Calculations with PBE in CP2K 2026.2 supply the defect formation energy and density of states near the Fermi level of the 12 point defects in crystals that contain phosphorus gathered in the following table.

| crystal | crystal structure | defect | defect formation energy (eV) | DOS within 0.4 eV of the Fermi level (states/eV per atom) |
|---|---|---|---|---|
| RuMoP | P-62m | Ru-on-Mo antisite, cell of 27 atoms | -0.096 | 0.655 |
| TaNb3P4 | Pm | Ta vacancy, cell of 31 atoms | 2.116 | 0.596 |
| LaNi2P2 | I4/mmm | La vacancy, cell of 24 atoms | 4.085 | 0.564 |
| Cr2WP3 | P-6m2 | W-on-Cr antisite, cell of 24 atoms | 0.270 | 0.561 |
| KYPt2P2 | Pmm2 | H interstitial, cell of 25 atoms | 0.204 | 0.462 |
| Nb4AsP3 | C2 | As-on-Nb antisite (site 2 of 3), cell of 32 atoms | 4.141 | 0.383 |
| Hf2PN | R-3m | Hf interstitial, cell of 29 atoms | 7.852 | 0.382 |
| In2PN | R3m | In vacancy (next to 3 N and 1 P), cell of 27 atoms | 3.556 | 0.337 |
| Nb2AsP | Imm2 | P-on-As antisite, +2% biaxial strain in the (001) plane, cell of 36 atoms | -0.667 | 0.302 |
| Ta2AsP | Imm2 | As-on-Ta antisite (next to 2 As and 4 P), cell of 36 atoms | 3.712 | 0.294 |
| RbTiPBr2 | P-6m2 | Br-on-P antisite, cell of 35 atoms | -1.601 | 0.288 |
| Sc5PN4 | R-3m | Sc vacancy (site 3 of 3), cell of 29 atoms | 6.290 | 0.106 |

Here the density of states near the Fermi level and the defect formation energy appear to vary independently of each other. Splitting the table, the 3 crystals that contain nitrogen average 5.899 eV in defect formation energy, and the rest 1.352 eV. Only neutral defects are treated, and their energies are for atoms exchanged with the pure elements.